Calculated bulk modulus and elastic constant C44 across crystals with the cubic perovskite structure

The table lists the bulk modulus and elastic constant C44 of 10 crystals with the cubic perovskite structure, which we calculate with SevenNet-0 in SevenNet.

| crystal | bulk modulus (GPa) | C44 (GPa) |
|---|---|---|
| RbCdBr3 | 26.1 | 7.9 |
| BaRuO3 | 139.1 | 69.4 |
| AlInO3 | 188.2 | 75.2 |
| BaCuF3 | 69.1 | 9.9 |
| SrZrO3 | 158.2 | 70.2 |
| TiGeO3 | 207.2 | 75.0 |
| BaPbO3 | 97.5 | 51.5 |
| BaSnO3 | 135.1 | 82.6 |
| BaGeO3 | 144.7 | 123.3 |
| SrPbO3 | 102.6 | 45.3 |

A higher bulk modulus tends to go with a higher elastic constant C44 in this set. An exception is SrZrO3, whose bulk modulus of 158.2 GPa is higher than that of BaSnO3 (135.1 GPa), while its elastic constant C44, 70.2 GPa, is lower than that of BaSnO3, 82.6 GPa. The elastic constant C44 drops at every step of the series BaGeO3 123.3 GPa, BaSnO3 82.6 GPa, BaPbO3 51.5 GPa. At 123.3 GPa, the elastic constant C44 of BaGeO3 exceeds that of every other crystal here, and at 7.9 GPa, the elastic constant C44 of RbCdBr3 falls below all the rest.